**Calculated densities of states near the Fermi level of crystals that contain nickel**

The values in the table below are the densities of states near the Fermi level of 18 crystals that contain nickel, calculated with LDA using CP2K 2026.2. I should add that the structures used here had already been relaxed with PBE. The mean atomic mass follows from the formula of each crystal and is not one of the calculated results.

```
crystal        structure  mean atomic mass (u)  DOS within 0.2 eV of the Fermi level (states/eV per atom)
CoNi3Si4              R3                  43.4                                                       0.32
CoNiSi2           Pmc2_1                  43.4                                                       0.34
LaNiSnH2        P6_3/mmc                  63.7                                                       0.37
Ni3Cu3Sn2           R-3m                  75.5                                                       0.44
Mn2ZnAl4Ni          Pmmm                  42.7                                                       0.45
AlNiCu      half-Heusler                  49.7                                                       0.50
RbFeNiAs2          I-4m2                  70.0                                                       0.53
CoNiB2            Pmc2_1                  34.8                                                       0.60
Ni3Ag3Sn2           Pmm2                  92.1                                                       0.63
FeNi              P4/mmm                  57.3                                                       0.64
LaZnNi             P-62m                  87.7                                                       0.69
Fe2NiCu           P4/mmm                  58.5                                                       0.77
Fe5Ni               Cmmm                  56.3                                                       0.77
TiAl3Ni2           P-3m1                  41.0                                                       0.83
FeCoNi2B2           Fmm2                  42.3                                                       0.87
Ni3Te2            P2_1/m                  86.3                                                       0.91
Ni4N               P-43m                  49.8                                                       0.93
ZrNi5              F-43m                  64.1                                                       1.19
```

The density of states near the Fermi level ranges from 0.32 states/eV per atom for CoNi3Si4 up to 1.19 states/eV per atom for ZrNi5. Between the mean atomic mass and the density of states near the Fermi level I can see no clear relation in this table. AlNiCu and Ni4N have nearly the same mean atomic mass, 49.7 u and 49.8 u, yet their densities of states near the Fermi level differ clearly, at 0.50 states/eV per atom and 0.93 states/eV per atom. Keep in mind that these calculations say nothing about whether every one of these crystals can be made, and some are known only on paper.